We begin with a table of 9 crystals of space group Pm and their mean nearest-neighbour distance, net spin moment per atom and density. The values come from calculations with PBEsol, carried out in VASP 6.6.1. The mean atomic mass follows from the formula alone, so it is not among the calculated results.

```
crystal,mean nearest-neighbour distance (Å),net moment per atom (μB),density (g/cm³),mean atomic mass (u)
Mg3Cu5O8,1.94,0.1,4.7,32.4
HfTiNbVO8,1.97,0.2,6.2,41.5
Fe3Co5,2.40,2.0,8.9,57.8
VMnAs2Br2,2.44,0.7,5.7,69.3
Al5CoCuPt2Ir,2.54,0.0,10.5,84.0
Hf2TiWO8,1.99,0.1,8.5,59.7
HfTiWMoO8,1.98,0.1,7.7,52.8
FeCo2Ni3Pd2,2.53,1.1,10.0,70.3
Fe3Co2Ni6Pt,2.44,1.3,10.5,69.4
```

The net spin moment per atom of Fe3Co5, 2.0 μB, is the largest in the table, while that of Al5CoCuPt2Ir, 0.0 μB, is the smallest. The net spin moment per atom and the density seem to vary independently of each other in this table. On average, the net spin moment per atom is 1.5 μB for the 3 crystals that contain iron and 0.2 μB for the rest.